## The volume per atom, formation energy and density of states near the Fermi level of crystals that contain tungsten

The following table lists 12 crystals that contain tungsten together with their volume per atom, formation energy and density of states near the Fermi level, values that were obtained from PBE+D3(BJ) calculations carried out in VASP 6.6.1. The column of mean atomic masses stands apart from the rest, as these values follow from the formula rather than from the calculations.

\begin{tabular}{lrrrr}
\hline
crystal & volume per atom (Å³) & mean atomic mass (u) & formation energy (eV/atom) & DOS within 0.2 eV of the Fermi level (states/eV per atom) \\
\hline
IrWO4 (P-6m2) & 11.91 & 73.3 & -0.770 & 0.969 \\
NbWSeS3 (P3m1) & 18.59 & 75.3 & -0.954 & 0.450 \\
WSnSe2N2 (P4mm) & 18.03 & 81.4 & 0.145 & 0.410 \\
WSnSe2S2 (P3m1) & 20.90 & 87.4 & -0.342 & 0.244 \\
HfWSeS3 (P3m1) & 19.84 & 89.6 & -1.027 & 0.148 \\
TiWSe4 (P-6m2) & 20.41 & 91.3 & -0.759 & 0.238 \\
WMoI2N2 (P-6m2) & 15.86 & 93.6 & 0.421 & 0.426 \\
TaWSe2S2 (P3m1) & 19.31 & 97.8 & -0.851 & 0.429 \\
ReWSnSe6 (Cm) & 21.40 & 107.0 & -0.206 & 0.340 \\
ReWSe4 (Cm) & 19.74 & 114.3 & -0.333 & 0.385 \\
ZrWTe2Se2 (P2/m) & 23.58 & 114.7 & -0.567 & 0.558 \\
NbWTe2Se2 (P-6m2) & 22.46 & 115.0 & -0.431 & 0.799 \\
\hline
\end{tabular}

- Looking across the table, the mean atomic mass is mostly higher where the volume per atom is larger, even if this does not hold for every pair of crystals.
- An exception can be seen in WSnSe2S2 compared with TaWSe2S2, since WSnSe2S2 has a larger volume per atom (20.90 Å³ as opposed to 19.31 Å³) but a lower mean atomic mass (87.4 u as opposed to 97.8 u).
- Of all the crystals listed, ZrWTe2Se2 shows the largest volume per atom (23.58 Å³), while the smallest volume per atom belongs to IrWO4 (11.91 Å³).